### Calculated longitudinal speed of sound and maximum zone-centre phonon frequency without LO shift of crystals of space group R-3m

Listed here are 16 crystals of space group R-3m with their longitudinal speed of sound and maximum zone-centre phonon frequency without LO shift, all calculated with MACE-MPA-0 using MACE 0.3.16.

```
crystal     longitudinal speed of sound (km/s)  max. phonon at Γ, no LO shift (cm⁻¹)
ZrNbO4                                   7.704                                   505
Zr2V3N5                                  7.609                                   491
TiTaB2                                   6.904                                   625
MgZn4O5                                  6.656                                   531
ZrHfO4                                   6.621                                   574
Zr3Hf4N7                                 6.347                                   470
Hf5B4C                                   5.344                                   504
MnW3                                     5.178                                   213
FePd                                     5.103                                   225
TiTaGe2                                  4.990                                   249
Ge3Sn3P8                                 4.536                                   319
AgW3                                     4.504                                   155
Cd2SeS                                   4.015                                   202
Co2Au3                                   3.671                                   197
AuSbO2                                   3.379                                   451
SnPb4Te3S2                               3.081                                   205
```

Where the maximum zone-centre phonon frequency without LO shift is higher, the longitudinal speed of sound is generally higher too. One departure from the tendency involves AuSbO2 and MnW3. Although AuSbO2 has the higher maximum zone-centre phonon frequency without LO shift of the two, at 451 cm⁻¹ against 213 cm⁻¹, its longitudinal speed of sound of 3.379 km/s is lower than the 5.178 km/s of MnW3. The longitudinal speed of sound ranges from 3.081 km/s for SnPb4Te3S2 to 7.704 km/s for ZrNbO4. For the 4 crystals that contain zirconium, the longitudinal speed of sound averages 7.070 km/s. The remaining entries average 4.780 km/s.